**Crystals that contain copper: mean nearest-neighbour distance, maximum atomic spin moment and density**

What follows is a table of 8 crystals that contain copper. The mean nearest-neighbour distance, maximum atomic spin moment and density in it were calculated at the PBEsol level with VASP 6.6.1.

| crystal | structure | mean nearest-neighbour distance (Å) | max. spin moment of an atom (μB) | density (g/cm³) |
|---|---|---|---|---|
| Mn2CuSe2S | P3m1 | 2.4919 | 3.954 | 6.1 |
| CrCuSn2O6 | R3 | 2.0095 | 2.777 | 6.6 |
| NbCo2Cu | P3m1 | 2.4791 | 1.642 | 9.0 |
| Co2Ni3Cu3 | P4mm | 2.4420 | 1.590 | 9.4 |
| Co9Cu5 | Amm2 | 2.4373 | 1.584 | 9.4 |
| LiVCuO4 | Imma | 1.8074 | 0.574 | 4.4 |
| Ba2CuWO6 | I4/m | 2.1011 | 0.545 | 7.8 |
| MgCdCuO3 | Cm | 1.9853 | 0.453 | 5.3 |

Of all the entries, MgCdCuO3 has the smallest maximum atomic spin moment (0.453 μB), while Mn2CuSe2S has the largest (3.954 μB). As a rough rule, crystals with a larger mean nearest-neighbour distance here also tend to have a larger maximum atomic spin moment, though not in every case. For Co2Ni3Cu3 and CrCuSn2O6, the mean nearest-neighbour distance is 2.4420 Å and 2.0095 Å, and the maximum atomic spin moment is 1.590 μB and 2.777 μB. Here the crystal with the larger mean nearest-neighbour distance has the smaller maximum atomic spin moment, against the tendency.